For 8 crystals that contain tellurium, the net spin moments per atom were calculated with PW91 using FLEUR. The results are given in the table. The structures used in these calculations had previously been relaxed with PBEsol. The mean atomic mass in the table is determined by the composition alone and is not an output of the calculations.

```
crystal             net moment per atom (μB)  mean atomic mass (u)
V3Te4 (C2/m)                             0.3                    95
ErTlTe2 (R-3m)                           0.7                   157
Mn2TeSe (P-4m2)                          2.4                    79
VTe2 (CdI2 type)                         0.2                   102
Zr2FeBiTe2 (P-4m2)                       0.3                   117
Mn2TeS (P3m1)                            2.4                    67
MnTe (R-3m)                              0.0                    91
Eu2TeSe (P4/mmm)                         3.5                   128
```

Among the listed crystals, the net spin moment per atom is largest for Eu2TeSe (3.5 μB) and smallest for MnTe (0.0 μB). Within this table, the mean atomic mass cannot be inferred from the net spin moment per atom. The two show no clear trend.